We begin with a table of 11 crystals that contain phosphorus and their minimum direct gap, volume per atom and formation energy. The values come from calculations with PBEsol, carried out in VASP. The mean atomic mass in the table is not a result of the calculations. It follows directly from the formula.

| crystal | structure | mean atomic mass (u) | minimum direct gap (eV) | volume per atom (Å³) | formation energy (eV/atom) |
|---|---|---|---|---|---|
| AlIn2B2P5 | Cm | 43 | 0.21 | 17.877 | -0.15 |
| Si2BP | I-42d | 24 | 0.23 | 15.108 | -0.18 |
| Ga5Sb4P | I-4 | 87 | 0.30 | 26.596 | -0.16 |
| Al4SbAs2P | Amm2 | 51 | 0.61 | 23.784 | -0.34 |
| KCdP | P4/nmm | 61 | 0.61 | 25.032 | -0.35 |
| Al2Ga2Sb3P | P-4m2 | 74 | 0.62 | 26.670 | -0.13 |
| Ga4As3P | Pm | 67 | 0.69 | 21.977 | -0.32 |
| GaP | P4_2/mnm | 50 | 1.28 | 21.202 | -0.32 |
| AlGaAsP | I2_12_12_1 | 51 | 1.41 | 21.497 | -0.42 |
| MgAlPO5 | P2_1/c | 20 | 5.18 | 12.473 | -2.81 |
| Li6PBrO5 | F-43m | 18 | 5.29 | 10.886 | -2.23 |

The formation energy of Al2Ga2Sb3P, -0.13 eV/atom, is the highest in the table, while that of MgAlPO5, -2.81 eV/atom, is the lowest. The formation energy and the minimum direct gap tend to move in opposite directions: where the formation energy is higher, the minimum direct gap is mostly smaller. The tendency is not without exceptions. Compare Al2Ga2Sb3P with Si2BP: the formation energy of Al2Ga2Sb3P, -0.13 eV/atom, is higher than the -0.18 eV/atom of Si2BP, and yet the minimum direct gap of Al2Ga2Sb3P, 0.62 eV, is larger than that of Si2BP, 0.23 eV.